The table lists distance to the site's neighbours and change in volume per atom for 14 point defects in crystals that contain silicon. All values were calculated at the r2SCAN level with VASP 6.6.1.

```
crystal     crystal structure                      defect  mean distance to neighbours (Å)  change in volume (%)
Si2Ge3Sn2C               Pmm2                    12.5% Ga                            2.158                −1.778
TiNiSi4                P4/mmm  Pt-doped, cell of 24 atoms                            2.460                 2.445
LaIrSi3                  I4mm                    16.7% Al                            2.642                 1.679
CoNiPt2Si2                R3m                      25% Zn                            2.405                 2.158
SiC                       R3m                    12.5% Ga                            2.005                 2.391
Co3NiSi4                   R3                      25% Al                            2.549                 2.285
WSiC2                    P3m1   N-doped, cell of 32 atoms                            1.932                −0.796
Si3Ge3N8                  P-6                     6.25% O                            1.921                 1.735
HfSi2                    Cmcm  Ge-doped, cell of 30 atoms                            2.712                 0.430
Zr3HfSi4S4               I4mm                      25% As                            2.677                 1.359
ZrTiSi4                  F222                       25% W                            2.743                −1.080
SiGe3O8                  Cmmm   N-doped, cell of 24 atoms                            1.884                 0.979
SiO2                   rutile                    6.25% Na                            2.033                 3.059
Si                        R-3  Ge-doped, cell of 32 atoms                            2.431                 0.394
```

SiO2 with 6.25% Na has the largest change in volume per atom here (3.059 %). Si2Ge3Sn2C with 12.5% Ga has the smallest (−1.778 %). Sorting by distance to the site's neighbours does not bring any clear order into the change in volume per atom.